Calculated with r2SCAN+rVV10 in the unnamed plane-wave code, the ionisation energy, band gap and electron affinity of 10 single layers are collected in the table below. Before these calculations, all structures had been relaxed with PBE+D3(BJ).

| crystal | ionisation energy (eV) | band gap (eV) | electron affinity (eV) |
|---|---|---|---|
| CaCdI4 | 6.869 | 2.89 | 4.0 |
| Re3Se4Cl | 6.610 | 1.32 | 5.3 |
| As2O3 | 6.379 | 4.67 | 1.7 |
| Ga3SeS2 | 6.369 | 2.67 | 3.7 |
| HfPt2S6 | 6.363 | 1.50 | 4.9 |
| TaNbWS6 | 6.010 | 0.20 | 5.8 |
| Zr3HfSe8 | 5.868 | 0.68 | 5.2 |
| NiPS3 | 5.660 | 0.81 | 4.8 |
| VClO | 5.628 | 0.17 | 5.5 |
| MnBi2Te4 | 4.974 | 1.02 | 4.0 |

- As the electron affinity increases, the band gap mostly decreases.
- The tendency fails for Re3Se4Cl and NiPS3. Although Re3Se4Cl has the larger electron affinity, 5.3 eV against 4.8 eV, its band gap of 1.32 eV is larger than the 0.81 eV of NiPS3.
- HfPt2S6 and MnBi2Te4 form a further exception. The electron affinity of HfPt2S6, 4.9 eV, is larger than the 4.0 eV of MnBi2Te4, but its band gap, 1.50 eV, is larger than the 1.02 eV of MnBi2Te4.
- As2O3 has the largest band gap, 4.67 eV, while VClO has the smallest, 0.17 eV.